The table lists density of states near the Fermi level, formation energy and density for 8 crystals of space group Cmm2 that contain tungsten. All values were calculated at the r2SCAN level with VASP 6.6.1.

```
crystal,DOS within 0.2 eV of the Fermi level (states/eV per atom),formation energy (eV/atom),density (g/cm³)
TaNbWMo3,0.488,-0.0740,12.574
TaAgW2,0.548,0.2368,16.313
Zr2V3W4Mo,0.940,0.0629,12.051
TiTaW2,1.120,0.0143,14.914
Nb5W3,0.882,-0.0251,12.330
Cr5W3,0.616,0.3103,12.730
Ta5W3,0.841,-0.0280,17.594
W3Mo5,0.534,0.0058,13.543
```

In this table, density does not follow density of states near the Fermi level in any clear way. The largest value of density belongs to Ta5W3 (17.594 g/cm³), the smallest to Zr2V3W4Mo (12.051 g/cm³).